Here we look at 9 point defects in crystals that contain oxygen. For each one, the table gives the outward shift of the neighbours and maximum shift of a host atom, calculated with LDA using VASP.

| crystal | crystal structure | defect | mean outward shift of neighbours (Å) | max. shift of a host atom (Å) |
|---|---|---|---|---|
| SiO2 | P4_32_12 | Si vacancy, cell of 23 atoms | -0.26 | 0.61 |
| Ta2O5 | Pbam | O vacancy (site 1 of 3), cell of 27 atoms | 0.00 | 0.27 |
| Mg2PtO4 | Imma | O vacancy (next to 3 Mg and 1 Pt), cell of 27 atoms | 0.01 | 0.19 |
| GeSnO4 | Cmmm | Sn vacancy, cell of 23 atoms | 0.04 | 0.17 |
| ReWO6 | P4/mmm | Re vacancy, cell of 31 atoms | 0.04 | 0.18 |
| Ba2ZrTiO6 | Fm-3m | Zr vacancy, cell of 39 atoms | 0.10 | 0.14 |
| Zn2GeSnO6 | R3 | Ge vacancy, cell of 39 atoms | 0.22 | 0.29 |
| LaYTa2O8 | C2 | Y-on-Ta antisite (site 2 of 2), cell of 24 atoms | 0.26 | 0.36 |
| ZrPbBi2O6 | R3 | Bi vacancy (site 1 of 2), cell of 29 atoms | 0.39 | 0.60 |

If we compare the maximum shift of a host atom with the outward shift of the neighbours, no clear pattern appears. Knowing one of them here does not tell us much about the other. The crystal with the largest maximum shift of a host atom is the Si vacancy in SiO2 (0.61 Å), and the one with the smallest maximum shift of a host atom is the Zr vacancy in Ba2ZrTiO6 (0.14 Å).